Calculated electron affinity, band gap and mean nearest-neighbour distance of films that contain fluorine

The table below covers 9 films that contain fluorine. For each one it gives the electron affinity, band gap and mean nearest-neighbour distance as I computed them with PBEsol in Quantum ESPRESSO.

| crystal | crystal structure | film | electron affinity (eV) | band gap (eV) | mean nearest-neighbour distance (Å) |
|---|---|---|---|---|---|
| BaIF(100) | P4/nmm | 11.5 Å | 1.492 | 3.662 | 2.8831 |
| SrF2(111) | – | 10 Å, F at the surface | 1.235 | 6.511 | 2.4702 |
| RbNaF2(110) | P4/mmm | 7.9 Å | 1.031 | 4.530 | 2.4480 |
| KYF4(11-20) | R-3m | 7.9 Å | 1.160 | 6.489 | 2.2360 |
| CaZnF4(010) | Cmmm | 7.1 Å | 3.273 | 4.813 | 2.0551 |
| K2GeF6(10-10) | P-3m1 | 14.6 Å | 1.385 | 5.975 | 2.0285 |
| CsNbF6(11-20) | R-3 | 4.0 Å | 3.703 | 5.704 | 2.0275 |
| LiVF4(110) | I4_1/a | 6.9 Å | 3.956 | 0.726 | 1.9198 |
| AlFeF5(100) | Immm | 3.6 Å | 4.742 | 0.388 | 1.7887 |

Crystals with a larger mean nearest-neighbour distance mostly have a smaller electron affinity, though not in every case. One case that doesn't fit is BaIF(100) compared with KYF4(11-20). The mean nearest-neighbour distance of BaIF(100) is 2.8831 Å and that of KYF4(11-20) is 2.2360 Å, but the electron affinity of BaIF(100) (1.492 eV) is larger than the 1.160 eV of KYF4(11-20). CaZnF4(010) and K2GeF6(10-10) are a good example that a similar mean nearest-neighbour distance doesn't mean a similar electron affinity. The mean nearest-neighbour distance values are 2.0551 Å and 2.0285 Å, the electron affinity values 3.273 eV and 1.385 eV.